The table that follows gives calculated values of product of resistivity and mean free path, maximum zone-centre phonon frequency without LO shift and volume per atom for 11 crystals that contain silver. All calculations were run in VASP 6.6.1 with PBE.

```json
[
  {"crystal": "TaCo2Ag (P4/mmm)", "resistivity × mean free path (×10⁻¹⁶ Ω m²)": 40.0, "max. phonon at Γ, no LO shift (cm⁻¹)": 252.16, "volume per atom (Å³)": 13.7},
  {"crystal": "Al3NiAg (P3m1)", "resistivity × mean free path (×10⁻¹⁶ Ω m²)": 15.7, "max. phonon at Γ, no LO shift (cm⁻¹)": 357.02, "volume per atom (Å³)": 15.8},
  {"crystal": "CuAg2Sn (Heusler)", "resistivity × mean free path (×10⁻¹⁶ Ω m²)": 13.2, "max. phonon at Γ, no LO shift (cm⁻¹)": 133.61, "volume per atom (Å³)": 18.1},
  {"crystal": "YAg2P2 (I4/mmm)", "resistivity × mean free path (×10⁻¹⁶ Ω m²)": 12.8, "max. phonon at Γ, no LO shift (cm⁻¹)": 290.70, "volume per atom (Å³)": 18.7},
  {"crystal": "LiAg2Ge (Heusler)", "resistivity × mean free path (×10⁻¹⁶ Ω m²)": 12.5, "max. phonon at Γ, no LO shift (cm⁻¹)": 297.29, "volume per atom (Å³)": 16.6},
  {"crystal": "Li2AgSn (F-43m)", "resistivity × mean free path (×10⁻¹⁶ Ω m²)": 12.3, "max. phonon at Γ, no LO shift (cm⁻¹)": 322.24, "volume per atom (Å³)": 17.9},
  {"crystal": "AlNiAgPt (P4mm)", "resistivity × mean free path (×10⁻¹⁶ Ω m²)": 11.3, "max. phonon at Γ, no LO shift (cm⁻¹)": 290.34, "volume per atom (Å³)": 14.5},
  {"crystal": "Ag2PdSn (Heusler)", "resistivity × mean free path (×10⁻¹⁶ Ω m²)": 10.6, "max. phonon at Γ, no LO shift (cm⁻¹)": 141.89, "volume per atom (Å³)": 18.4},
  {"crystal": "AgBi2 (R-3m)", "resistivity × mean free path (×10⁻¹⁶ Ω m²)": 9.4, "max. phonon at Γ, no LO shift (cm⁻¹)": 109.09, "volume per atom (Å³)": 27.5},
  {"crystal": "CdAg (CsCl type)", "resistivity × mean free path (×10⁻¹⁶ Ω m²)": 9.3, "max. phonon at Γ, no LO shift (cm⁻¹)": 121.39, "volume per atom (Å³)": 19.5},
  {"crystal": "Ga3Ag2 (P-3m1)", "resistivity × mean free path (×10⁻¹⁶ Ω m²)": 9.1, "max. phonon at Γ, no LO shift (cm⁻¹)": 152.43, "volume per atom (Å³)": 19.6}
]
```

Within this set, TaCo2Ag shows the largest product of resistivity and mean free path and Ga3Ag2 the smallest. A larger product of resistivity and mean free path generally goes along with a smaller volume per atom in this table. Counter to this trend, the product of resistivity and mean free path of CuAg2Sn (13.2 ×10⁻¹⁶ Ω m²) is larger than that of AlNiAgPt (11.3 ×10⁻¹⁶ Ω m²), and yet the volume per atom of CuAg2Sn (18.1 Å³) is larger than that of AlNiAgPt (14.5 Å³). Another departure concerns YAg2P2, whose product of resistivity and mean free path of 12.8 ×10⁻¹⁶ Ω m² is larger than the 12.3 ×10⁻¹⁶ Ω m² of Li2AgSn. Even so, the volume per atom of YAg2P2 (18.7 Å³) is larger than that of Li2AgSn (17.9 Å³). Despite an almost equal product of resistivity and mean free path, 9.4 ×10⁻¹⁶ Ω m² for AgBi2 and 9.3 ×10⁻¹⁶ Ω m² for CdAg, the two crystals show a distinctly different volume per atom: 27.5 Å³ and 19.5 Å³, respectively.